## Band gap, Young's modulus, bulk modulus and volume per atom of crystals of two elements

Below are band gap, Young's modulus, bulk modulus and volume per atom for 13 crystals of two elements. All numbers come from rVV10 calculations run in the unnamed code.

```
crystal            band gap (eV)  Young's modulus (GPa)  bulk modulus (GPa)  volume per atom (Å³)
ZrN (rock salt)              0.0                 361.39                 242                12.392
BAs (zinc blende)            1.3                 279.89                 127                14.121
WO2 (P6_3/mmc)               1.0                 154.82                 112                11.749
SnS (rock salt)              0.0                  78.37                  55                25.552
HfSe2 (CdI2 type)            0.4                  57.44                  36                25.768
BiTe (P-3m1)                 0.0                  48.81                  35                36.315
YI (P-3m1)                   0.0                  28.29                  27                35.633
CdI2 (CdI2 type)             2.0                  22.53                  21                36.528
CdI2 (P3m1)                  2.0                  23.08                  20                36.530
CdI2 (P6_3mc)                1.9                  23.24                  20                36.545
SnI2 (R-3m)                  1.6                  19.46                  17                41.646
Te2C (Pa-3)                  1.0                   9.06                  11                34.758
Se2C (Cmce)                  1.7                   9.37                  10                27.773
```

A larger volume per atom tends to come with a lower bulk modulus in this set. Compare CdI2 (CdI2 type) with Se2C. The volume per atom of CdI2 (CdI2 type) is 36.528 Å³, that of Se2C 27.773 Å³, and yet the bulk modulus of CdI2 (CdI2 type) (21 GPa) is higher than that of Se2C (10 GPa). Compare CdI2 (P3m1) with Te2C as well. The volume per atom of CdI2 (P3m1) is larger (36.530 Å³ vs 34.758 Å³), while the bulk modulus of CdI2 (P3m1) is higher (20 GPa vs 11 GPa). Mean volume per atom: 37.376 Å³ for the 5 crystals that contain iodine, 23.553 Å³ for all others. The volume per atom ranges from 11.749 Å³ for WO2 to 41.646 Å³ for SnI2.